### Sheets that contain sulfur and their calculated layer spacing and mean nearest-neighbour distance

For 7 sheets that contain sulfur, I computed the layer spacing and mean nearest-neighbour distance with SevenNet at the SevenNet-0+D3(BJ) level, and the results are collected in the following table.

```
crystal                          form  layer spacing (Å)  mean nearest-neighbour distance (Å)
SnSeS                        4 layers              5.680                                 2.64
HfS2                         5 layers              5.727                                 2.54
MoS2     turned 180°, S over a hollow              5.990                                 2.40
WSeS     turned 180°, S over a hollow              6.130                                 2.45
GaS                          3 layers              7.818                                 2.34
InS               parallel, S over In              8.024                                 2.53
MgAl2S4                      2 layers             12.227                                 2.26
```

Of the crystals in the table, MgAl2S4 has the largest layer spacing (12.227 Å) and SnSeS the smallest (5.680 Å). Where one crystal has a larger mean nearest-neighbour distance than another, its layer spacing is in most cases smaller. InS does not fit this tendency: its mean nearest-neighbour distance is larger than that of MoS2 (2.53 Å against 2.40 Å), yet its layer spacing is larger (8.024 Å against 5.990 Å).